Films with (100) faces and their net spin moment per atom and ionisation energy

This table covers 9 films with (100) faces. For each, it gives the net spin moment per atom and ionisation energy. We calculated them with PBE in Quantum ESPRESSO.

```
crystal        crystal structure    film  net moment per atom (μB)  ionisation energy (eV)
LiNiO2(100)                 C2/m   4.8 Å                      0.25                   6.594
AlFeF5(100)                 Immm   9.0 Å                      0.57                   4.541
MnCdS2(100)               Pmn2_1   6.1 Å                      1.25                   4.885
TiBrCl(100)               P4/nmm  11.5 Å                      0.67                   4.459
MgNiF4(100)                 Cmmm  13.2 Å                      0.33                   7.037
SrCo2SeC(100)               I4mm   3.6 Å                      0.00                   4.442
LiMnAsO4(100)                I-4   5.0 Å                      0.71                   5.122
VPO4(100)                    I-4  10.5 Å                      0.33                   6.611
NbMnO4(100)                I-4m2   3.9 Å                      0.67                   6.617
```

We find no clear link between the ionisation energy and the net spin moment per atom here. The net spin moment per atom is largest for MnCdS2(100), at 1.25 μB. It is smallest for SrCo2SeC(100), at 0.00 μB.